## Band gaps of crystals of space group Cmc2_1

The table lists the band gaps of 13 crystals of space group Cmc2_1, calculated with HSE06 in VASP 6.6.1. A relaxation with r2SCAN precedes these calculations and supplies the structures. We take the mean atomic mass from the chemical formula. No calculation is needed for it.

| crystal | band gap (eV) | mean atomic mass (u) |
|---|---|---|
| Ba2YInSe5 | 2.094 | 97 |
| Cd2HgTe3 | 1.011 | 135 |
| BaSrCdP2 | 1.595 | 80 |
| MgZrTiO5 | 5.005 | 30 |
| B3SbP2 | 1.161 | 36 |
| LaTaO4 | 4.873 | 64 |
| Al2GaN3 | 4.751 | 28 |
| Mg2SbN3 | 2.717 | 35 |
| BaSrCuP2 | 0.000 | 70 |
| Li2GeO3 | 5.636 | 22 |
| Mg2AsN3 | 4.114 | 28 |
| CdHg2SeS2 | 0.846 | 109 |
| BaSrZnP2 | 1.323 | 70 |

Crystals with a higher mean atomic mass mostly have a smaller band gap. Ba2YInSe5 runs against this tendency: its mean atomic mass is higher than that of B3SbP2 (97 u against 36 u), yet its band gap is larger (2.094 eV against 1.161 eV).